Computed minimum direct gap and effective hole mass of crystals of three elements

We calculated the minimum direct gap and effective hole mass of 19 crystals of three elements with PBEsol in FLEUR, and the table collects the results. Before these calculations, the crystal structures had been relaxed with PBE. The mean atomic mass is not a result of the calculations. It follows from the formula.

| crystal | mean atomic mass (u) | minimum direct gap (eV) | hole mass (mₑ) |
|---|---|---|---|
| Ba4SrO5 (I4/mmm) | 71.7 | 2.150 | 1.0 |
| Sr4Sb2O (I4/mmm) | 87.1 | 1.082 | 0.3 |
| Zn3SeS2 (P3m1) | 56.5 | 1.306 | 0.3 |
| HfSnO4 (Cmmm) | 60.2 | 2.076 | 1.7 |
| Sc2AlN3 (Immm) | 26.5 | 1.560 | 0.4 |
| HfGeO4 (Cmmm) | 52.5 | 1.438 | 1.7 |
| PbTiO3 (P4mm) | 60.6 | 2.789 | 0.6 |
| LiPbI3 (cubic perovskite) | 119.0 | 1.344 | 0.1 |
| PbTiO3 (R3m) | 60.6 | 2.482 | 0.6 |
| SrCaO2 (R-3m) | 39.9 | 3.538 | 0.8 |
| Mg4CdO5 (Immm) | 29.0 | 2.597 | 1.8 |
| BaLi2Se2 (I4/mmm) | 61.8 | 1.648 | 0.6 |
| Sc2GeSe4 (I-4m2) | 68.3 | 0.674 | 0.5 |
| YTaO4 (P-4m2) | 55.6 | 2.791 | 1.4 |
| NaNbS2 (P6_3/mmc) | 45.0 | 1.342 | 0.6 |
| SrPbF4 (R-3m) | 61.8 | 4.908 | 5.5 |
| Sr3CdF8 (Pm-3m) | 43.9 | 4.727 | 3.6 |
| YIn4N5 (I4/m) | 61.8 | 0.597 | 0.6 |
| Ba4PbO5 (I4/mmm) | 83.7 | 1.173 | 0.4 |

The largest effective hole mass belongs to SrPbF4, at 5.5 mₑ. The smallest belongs to LiPbI3, at 0.1 mₑ. Comparing any two crystals, the one with the larger minimum direct gap usually has the larger effective hole mass too. The tendency does not hold for PbTiO3 (P4mm) and HfGeO4. Although PbTiO3 (P4mm) has the larger minimum direct gap, 2.789 eV compared with 1.438 eV, its effective hole mass of 0.6 mₑ is smaller than the 1.7 mₑ of HfGeO4. Another exception is LiPbI3 compared with YIn4N5. Although LiPbI3 has the larger minimum direct gap, 1.344 eV against 0.597 eV for YIn4N5, it has a smaller effective hole mass: 0.1 mₑ against 0.6 mₑ. Of the crystals listed, 5 contain strontium. Their mean effective hole mass is 2.2 mₑ, compared with 0.8 mₑ for the others.